**The outward shift of the neighbours and defect formation energy of point defects in crystals that contain zinc**

Below are the outward shift of the neighbours and defect formation energy of 17 point defects in crystals that contain zinc. All values come from calculations with PET-OMAD-S in UPET.

| crystal | crystal structure | defect | mean outward shift of neighbours (Å) | defect formation energy (eV) |
|---|---|---|---|---|
| ZnHg2Te3 | C2 | Zn-on-Hg antisite, cell of 24 atoms | -0.19 | -0.2 |
| Zn5Cd | P-6m2 | Cd vacancy, cell of 23 atoms | -0.07 | 0.0 |
| ZnAl | R-3m | Zn-on-Al antisite, cell of 50 atoms | -0.01 | 0.1 |
| ZnCdSeS | Pmm2 | Se-on-S antisite, +0.75% biaxial strain in the (100) plane, cell of 32 atoms | 0.09 | 0.2 |
| ZrZn2Ga | P4/mmm | Zn-on-Ga antisite, cell of 32 atoms | -0.02 | 0.7 |
| ZnAu | CsCl type | Zn vacancy, cell of 31 atoms | -0.06 | 0.8 |
| BaZnGaPt | R3m | Ga vacancy, cell of 31 atoms | -0.07 | 1.6 |
| ZnCu2GeTe4 | I-42m | Te-on-Cu antisite, −0.5% biaxial strain in the (001) plane, cell of 32 atoms | 0.27 | 1.8 |
| Zn5Cd5Te8S2 | Cm | Cd vacancy (site 4 of 5), cell of 39 atoms | -0.27 | 1.9 |
| ZnAl4Pd | R-3m | Zn-on-Pd antisite, cell of 24 atoms | 0.03 | 1.9 |
| Ti2ZnSn | Pmmm | Zn vacancy, cell of 31 atoms | -0.01 | 2.0 |
| Zn7HgTe2S6 | P3m1 | Zn vacancy (site 1 of 7), cell of 47 atoms | -0.06 | 2.1 |
| ZnGeP2 | P-4m2 | P-on-Zn antisite, cell of 32 atoms | -0.10 | 2.6 |
| MgZn2CdS4 | Pm | S vacancy (next to 1 Cd, 2 Mg and 1 Zn), cell of 31 atoms | -0.30 | 3.3 |
| MgZn3S4 | P3m1 | S vacancy (site 1 of 4), +1% biaxial strain in the (0001) plane, cell of 31 atoms | -0.19 | 3.7 |
| Zn2BiSbO6 | R-3 | Zn-on-Sb antisite, cell of 40 atoms | 0.06 | 4.0 |
| Zn3CdSeS3 | Cm | Zn-on-S antisite (site 4 of 6), cell of 32 atoms | 0.03 | 4.2 |

In this table, the outward shift of the neighbours and the defect formation energy show no clear relation to each other. With 0.27 Å, the outward shift of the neighbours of the Te-on-Cu antisite in ZnCu2GeTe4 is the largest in the table. The outward shift of the neighbours of the S vacancy in MgZn2CdS4, -0.30 Å, is the smallest. The energies are for neutral defects, where atoms are exchanged with the pure elements.